Crystals that contain niobium and their mean nearest-neighbour distance and formation energy

The mean nearest-neighbour distance and formation energy of 9 crystals that contain niobium follow. They were calculated with VASP 6.6.1, using r2SCAN. The mean atomic mass is not a calculated result. It follows from the formula.

```
crystal      structure  mean atomic mass (u)  mean nearest-neighbour distance (Å)  formation energy (eV/atom)
TiNbAl2W2C2       P3m1                 73.30                               2.2863                      -0.429
NbMo2N3          P-3m1                 54.47                               2.1872                      -0.737
NbW4MoC6            Cm                 83.02                               2.1865                      -0.219
Sr2HfNbO6       P4/mmm                 54.26                               2.1974                      -3.408
TiNbN2            P2/m                 42.20                               2.1412                      -1.581
Nb6PbS16          Amm2                 55.55                               2.3771                      -0.790
NbCuO3              Cc                 40.89                               1.9376                      -2.153
HfNbO4        P2_12_12                 55.90                               1.9947                      -3.278
Nb3Te4          P6_3/m                112.73                               2.8043                      -0.561
```

- There is a positive tendency. Where the formation energy is higher, the mean atomic mass is mostly higher too.
- Compare NbMo2N3 and HfNbO4. The formation energy of NbMo2N3 is higher: -0.737 eV/atom against -3.278 eV/atom. But its mean atomic mass is lower: 54.47 u against 55.90 u.
- The formation energy is highest for NbW4MoC6, -0.219 eV/atom, and lowest for Sr2HfNbO6, -3.408 eV/atom.